### Table of band gaps for crystals with the zinc-blende structure

Calculations with LDA in Elk 10.4.9 yield the band gaps of 7 crystals with the zinc-blende structure, which the table collects. The geometries come from an earlier relaxation with PBE. The mean atomic mass is not a result of the calculations but follows directly from the formula.

| crystal | mean atomic mass (u) | band gap (eV) |
|---|---|---|
| AlN | 20 | 3.224 |
| InSi | 71 | 0.000 |
| CuBr | 72 | 0.242 |
| SnC | 65 | 0.635 |
| AlAs | 51 | 1.413 |
| AlP | 29 | 1.499 |
| HgSe | 140 | 0.000 |

The band gap and the mean atomic mass mostly move in opposite directions: crystals with a larger band gap usually show a lower mean atomic mass. The tendency does not hold for CuBr and InSi. Although CuBr has a larger band gap (0.242 eV, compared with 0.000 eV), its mean atomic mass is higher: 72 u against 71 u. The mean band gap is 2.045 eV for the 3 crystals that contain aluminium and 0.219 eV for the others.